**Maximum gap near the Fermi level and maximum atomic spin moment for a set of point defects in crystals that contain lutetium**

The table below holds the maximum gap near the Fermi level and maximum atomic spin moment for 16 point defects in crystals that contain lutetium. All values are computed with PBEsol in VASP.

```
crystal     crystal structure                                                                 defect  max. gap near the Fermi level (eV)  max. spin moment of an atom (μB)
LuYO2F2                   R3m                                              S-doped, cell of 24 atoms                                 4.6                             0.362
LuPO4                I4_1/amd                                             Ti-doped, cell of 36 atoms                                 2.9                             0.893
LuYCl6                      –                                      Te-doped, sheet, cell of 32 atoms                                 2.6                             0.446
LuYTa2O8                   C2                                                                6.25% F                                 3.3                             0.403
LuYF6                   Fm-3m                                       Y interstitial, cell of 33 atoms                                 5.1                             0.336
KLuS2                    C2/m  Bi-doped, −1.5% biaxial strain in the (10-10) plane, cell of 36 atoms                                 0.9                             0.315
Na3CaLuSe4              P-43m                                    Na-on-Lu antisite, cell of 36 atoms                                 2.3                             0.187
SrLu2O4                  Cmcm                                             In-doped, cell of 28 atoms                                 1.4                             0.331
LuGaO3                   C2/m                                           Lu vacancy, cell of 29 atoms                                 2.8                             0.441
LuScSi2O7                  C2                                             Cl-doped, cell of 33 atoms                                 3.9                             0.293
LuScTa2O8                  C2                             Ta vacancy (site 1 of 2), cell of 23 atoms                                 2.8                             0.951
LuBO3                    R-3c                                                               16.7% Cl                                 2.6                             0.228
LuAl3O6                    R3                                             Hg-doped, cell of 40 atoms                                 3.5                             0.130
LuNbO4                   P2/c                                           Nb vacancy, cell of 23 atoms                                 2.5                             0.847
LaLuSc2Se6               P3m1                             Sc vacancy (site 2 of 2), cell of 29 atoms                                 0.8                             0.091
LuAsO4               I4_1/amd                                             Ge-doped, cell of 48 atoms                                 3.7                             0.130
```

In this table I see no clear relation between the maximum gap near the Fermi level and the maximum atomic spin moment. Of all the crystals here, the Ta vacancy in LuScTa2O8 has the largest maximum atomic spin moment (0.951 μB) and the Sc vacancy in LaLuSc2Se6 the smallest maximum atomic spin moment (0.091 μB).